Listed are 14 films that contain nitrogen with their density of states near the Fermi level, surface energy and mean nearest-neighbour distance, each calculated with PBE in CP2K.

| crystal | crystal structure | film | DOS within 0.2 eV of the Fermi level (states/eV per atom) | surface energy (J/m²) | mean nearest-neighbour distance (Å) |
|---|---|---|---|---|---|
| TaN(11-20) | WC type | 8.8 Å | 0.510 | 3.196 | 2.1522 |
| Ti2N(110) | I4_1/amd | 5.9 Å | 1.014 | 2.713 | 1.9872 |
| TiN(001) | rock salt | 10.6 Å | 0.425 | 1.287 | 2.0796 |
| HfN(10-10) | NiAs type | 13.6 Å | 0.335 | 2.115 | 2.2304 |
| Ti2NbCN2(001) | Immm | 9.1 Å | 0.453 | 2.379 | 2.0994 |
| Ti2CN(110) | P4/mmm | 10.6 Å | 0.319 | 1.462 | 2.0772 |
| WN(11-20) | WC type | 8.5 Å | 0.527 | 1.704 | 2.1286 |
| ZrTiNb2N4(010) | C2/m | 7.8 Å | 0.559 | 2.504 | 2.0780 |
| HfTiN2(110) | P4/mmm | 4.3 Å | 0.529 | 1.425 | 2.1321 |
| WMoN(110) | I4_1md | 7.5 Å | 0.621 | 2.712 | 2.0201 |
| NbVN2(11-20) | P3m1 | 9.3 Å | 0.752 | 1.395 | 1.9043 |
| Zr2HfCN2(001) | Immm | 9.8 Å | 0.358 | 2.276 | 2.2258 |
| V2N(110) | I4_1/amd | 5.6 Å | 1.045 | 2.702 | 1.9058 |
| TaNb2CN2(001) | Immm | 14.0 Å | 0.484 | 1.684 | 2.1536 |

A higher density of states near the Fermi level mostly goes with a smaller mean nearest-neighbour distance. The tendency does not hold for TaN(11-20) and Ti2CN(110): the density of states near the Fermi level of TaN(11-20) is higher (0.510 states/eV per atom against 0.319 states/eV per atom), but its mean nearest-neighbour distance, 2.1522 Å, is larger than that of Ti2CN(110), 2.0772 Å. A further exception is HfTiN2(110). Its density of states near the Fermi level of 0.529 states/eV per atom is higher than that of TiN(001) (0.425 states/eV per atom), yet its mean nearest-neighbour distance of 2.1321 Å is larger than the 2.0796 Å of TiN(001). At the extremes of mean nearest-neighbour distance stand HfN(10-10) with 2.2304 Å and NbVN2(11-20) with 1.9043 Å.